Surface energy and mean nearest-neighbour distance for a set of films that contain tellurium

In this exercise we examine 7 films that contain tellurium. The table reports their surface energy and mean nearest-neighbour distance, each calculated with SevenNet-l3i5 as implemented in SevenNet 0.13.0.

| crystal | crystal structure | film | surface energy (J/m²) | mean nearest-neighbour distance (Å) |
|---|---|---|---|---|
| Zn4Te2SeS(010) | Cm | 10.4 Å | 0.25 | 2.438 |
| Zn5TeSe3S(010) | Imm2 | 6.0 Å | 0.34 | 2.419 |
| MnTe(11-20) | NiAs type | 8.4 Å | 0.47 | 2.786 |
| MgTe(10-10) | P6_3mc | 12.0 Å | 0.34 | 2.748 |
| Pt3Te4Se2(010) | Cm | 6.0 Å | 0.55 | 2.550 |
| Rb2TeCl6(111) | Fm-3m | 6.1 Å | 0.03 | 2.759 |
| AlCuTe2(11-20) | R-3m | 5.9 Å | 0.51 | 2.672 |

For these crystals, knowing the mean nearest-neighbour distance tells us little about the surface energy.